**Crystals that contain copper, calculated density, Debye temperature and bulk modulus**

Below are 7 crystals that contain copper with their density, Debye temperature and bulk modulus. Each value was computed in GPAW 26.7.0 at the LDA level.

```
crystal	structure	density (g/cm³)	elastic Debye temperature (K)	bulk modulus (GPa)
NaCuS	P4/nmm	4.20	362.3	62.20
AlNiCu	Imm2	7.27	414.3	181.62
ZrZnCu2	Heusler	8.50	336.5	154.10
HfAlCu2	Heusler	9.84	334.9	160.10
Al2CuIr	P4/mmm	9.96	414.4	192.06
CuIr	WC type	16.72	354.0	285.52
CuAu3	Cu3Au type	17.49	201.9	192.25
```

A higher bulk modulus usually goes with a higher density in this table. AlNiCu goes against this. Its bulk modulus is higher than that of ZrZnCu2 (181.62 GPa against 154.10 GPa). Yet its density is lower (7.27 g/cm³ against 8.50 g/cm³). Of all entries, CuAu3 shows the highest density, 17.49 g/cm³. At the other end is NaCuS, with 4.20 g/cm³. Bulk modulus: 192.06 GPa for Al2CuIr, 192.25 GPa for CuAu3. Density: 9.96 g/cm³ and 17.49 g/cm³. Close in the first, clearly apart in the second.